## Calculated elastic constant C12, shear modulus and elastic constant C11 for crystals with the rock-salt structure

For each of 17 crystals with the rock-salt structure, the elastic constant C12, shear modulus and elastic constant C11 were calculated with LDA in GPAW and entered in the table below.

```
crystal  C12 (GPa)  shear modulus (GPa)  C11 (GPa)
TiN         135.78               212.32     694.63
HfC         111.11               199.71     585.08
ScN         110.12               177.98     469.52
GaN         179.61               182.85     449.89
GeC         134.70               123.52     331.60
ZrSi         37.06                51.06     306.77
ZrGe         36.56                53.69     306.36
ScAs         33.16                60.77     232.29
SrO          51.75                63.68     207.48
GeSe          6.74                52.01     201.46
CeTe          0.83                28.14     187.00
LaAs         23.07                44.04     181.24
SnS          15.06                35.67     168.81
ScBi         23.20                35.88     165.05
PbS          16.00                34.93     164.74
SnSe         10.73                34.84     159.98
MgSe         36.13                47.42     136.27
```

The elastic constant C12 and the shear modulus broadly go together: crystals whose elastic constant C12 is higher mostly have a higher shear modulus. An exception is ScBi: its elastic constant C12 is higher than that of GeSe (23.20 GPa against 6.74 GPa), yet its shear modulus is lower (35.88 GPa against 52.01 GPa). TiN shows the highest shear modulus in the table (212.32 GPa), CeTe the lowest (28.14 GPa). The elastic constant C12 hardly separates TiN (135.78 GPa) from GeC (134.70 GPa), yet the shear modulus does, at 212.32 GPa and 123.52 GPa.